### Results for crystals that contain tin: Poisson's ratio, minimum optical phonon frequency, volume per atom and Young's modulus

For 10 crystals that contain tin, the Poisson's ratio, minimum optical phonon frequency, volume per atom and Young's modulus were calculated with PET-OMat-S in UPET 0.3.1 and are given below.

| crystal | Poisson's ratio | min. optical phonon at Γ (cm⁻¹) | volume per atom (Å³) | Young's modulus (GPa) |
|---|---|---|---|---|
| Ni3Sn2Sb2 (Cm) | 0.3158 | 86.09 | 18.467 | 109 |
| CoSnSb2 (R3m) | 0.4440 | 29.82 | 28.759 | 16 |
| CaCu2SnSe3S (Cm) | 0.3835 | 42.54 | 25.382 | 34 |
| Si2SnC (Fmm2) | 0.2656 | 142.11 | 18.956 | 131 |
| BaLi2SnSe4 (I-42m) | 0.2925 | 60.48 | 27.924 | 37 |
| Ru3Sn2 (R-3m) | 0.4219 | 57.22 | 17.962 | 71 |
| CuPdSn8 (C222) | 0.3490 | 48.00 | 24.966 | 42 |
| BaSnO3 (cubic perovskite) | 0.2314 | 118.21 | 14.702 | 215 |
| Zr5SnN6 (C2/m) | 0.2984 | 86.81 | 12.808 | 229 |
| CoAgSn (I4/mmm) | 0.3787 | 62.57 | 17.207 | 73 |

The highest Poisson's ratio belongs to CoSnSb2 and the lowest Poisson's ratio to BaSnO3. A higher Poisson's ratio mostly goes with a lower minimum optical phonon frequency. Compare Ni3Sn2Sb2 and BaLi2SnSe4: Poisson's ratio 0.3158 and 0.2925, minimum optical phonon frequency 86.09 cm⁻¹ and 60.48 cm⁻¹. Despite the higher Poisson's ratio, Ni3Sn2Sb2 has the higher minimum optical phonon frequency.